# Distance to the site's neighbours, change in volume per atom and maximum gap near the Fermi level for sulfur-doped crystals: calculated values

The table below lists distance to the site's neighbours, change in volume per atom and maximum gap near the Fermi level for 19 sulfur-doped crystals, all calculated with PBE in VASP.

| crystal | crystal structure | defect | mean distance to neighbours (Å) | change in volume (%) | max. gap near the Fermi level (eV) |
|---|---|---|---|---|---|
| Ga5InN6 | R3 | S-doped, cell of 24 atoms | 2.393 | 6.578 | 1.0 |
| Ge2SiN4 | I-42d | S-doped, cell of 28 atoms | 2.253 | 5.264 | 1.3 |
| GaN | wurtzite | S-doped, cell of 36 atoms | 2.301 | 4.556 | 1.5 |
| ScAl2InN4 | R3m | S-doped, cell of 32 atoms | 2.398 | 4.131 | 1.3 |
| NbN | I4_1md | S-doped, cell of 36 atoms | 2.361 | 2.381 | 0.3 |
| Ga3InP4 | R3m | S-doped, cell of 32 atoms | 2.502 | 1.123 | 0.5 |
| AlBP2 | Pm | S-doped, cell of 24 atoms | 2.376 | 1.097 | 0.3 |
| Na2HCl | C2/m | S-doped, +0.5% biaxial strain in the (10-10) plane, cell of 36 atoms | 2.818 | 0.703 | 3.5 |
| BaSrCl2F2 | Imma | S-doped, cell of 24 atoms | 3.217 | 0.457 | 4.0 |
| Sb2As2Te5Se | Cm | S-doped, cell of 30 atoms | 3.096 | 0.136 | 0.4 |
| Al3GaSb2P2 | P-4m2 | S-doped, cell of 32 atoms | 2.491 | 0.006 | 0.6 |
| CuCl | zinc blende | S-doped, cell of 32 atoms | 2.171 | -0.005 | 0.7 |
| GaB2P3 | I-4m2 | S-doped, cell of 30 atoms | 2.061 | -0.038 | 0.5 |
| Tl3AsSe3 | R3m | S-doped, cell of 28 atoms | 2.261 | -0.464 | 0.9 |
| NaAgCl2 | P2/m | S-doped, cell of 24 atoms | 2.664 | -0.629 | 1.7 |
| Na3ICl2 | P-3m1 | S-doped, +2.4% biaxial strain in the (0001) plane, cell of 24 atoms | 3.002 | -1.023 | 2.9 |
| Al2AsP | R3m | S-doped, cell of 28 atoms | 2.445 | -1.536 | 1.5 |
| Na5H7Se4O18 | P-1 | S-doped, cell of 34 atoms | 1.501 | -2.100 | 3.6 |
| Li4PbSe2I2 | P4/mmm | S-doped, cell of 36 atoms | 2.591 | -4.132 | 0.8 |

Sorting the table by distance to the site's neighbours does not bring the maximum gap near the Fermi level into any clear order. Averaged over the 4 crystals that contain sodium, the maximum gap near the Fermi level is 2.9 eV, compared with 1.0 eV for the rest.